Calculated values of band gap and mean nearest-neighbour distance are given for 12 crystals of space group R3. The calculations used PBE in VASP 6.6.1. The mean atomic mass is fixed by the formula and does not depend on the calculations.

\begin{tabular}{lrrr}
\hline
crystal & band gap (eV) & mean atomic mass (u) & mean nearest-neighbour distance (Å) \\
\hline
ZnCdSi2O6 & 2.767 & 33.00 & 1.8553 \\
Sc3Ga3WO12 & 3.269 & 37.89 & 1.9488 \\
ScGa3O6 & 3.072 & 35.01 & 1.9667 \\
Ti2RuBiO6 & 0.000 & 50.18 & 2.0296 \\
Zn2CdO3 & 0.220 & 48.53 & 2.0337 \\
La2YScO6 & 4.377 & 50.77 & 2.2020 \\
FeRe3Si4 & 0.000 & 90.85 & 2.3799 \\
Mg2TiGeS6 & 0.294 & 36.15 & 2.4234 \\
Ru4Ge3Pb & 0.000 & 103.67 & 2.5250 \\
Al4NiPt3 & 0.000 & 93.98 & 2.5329 \\
Pd4Si3Ge & 0.000 & 72.82 & 2.5714 \\
Pd4Te7S & 0.000 & 112.58 & 2.6942 \\
\hline
\end{tabular}

The mean atomic mass and the mean nearest-neighbour distance broadly move together: crystals with a higher mean atomic mass generally have a larger mean nearest-neighbour distance. Ti2RuBiO6 and Mg2TiGeS6 run against this: Ti2RuBiO6 has the higher mean atomic mass (50.18 u against 36.15 u), yet its mean nearest-neighbour distance is smaller, 2.0296 Å against 2.4234 Å. A further exception is Ru4Ge3Pb against Pd4Si3Ge. Ru4Ge3Pb has the higher mean atomic mass (103.67 u against 72.82 u), yet its mean nearest-neighbour distance, at 2.5250 Å, is smaller than the 2.5714 Å of Pd4Si3Ge. Values of mean nearest-neighbour distance range from 1.8553 Å for ZnCdSi2O6 to 2.6942 Å for Pd4Te7S.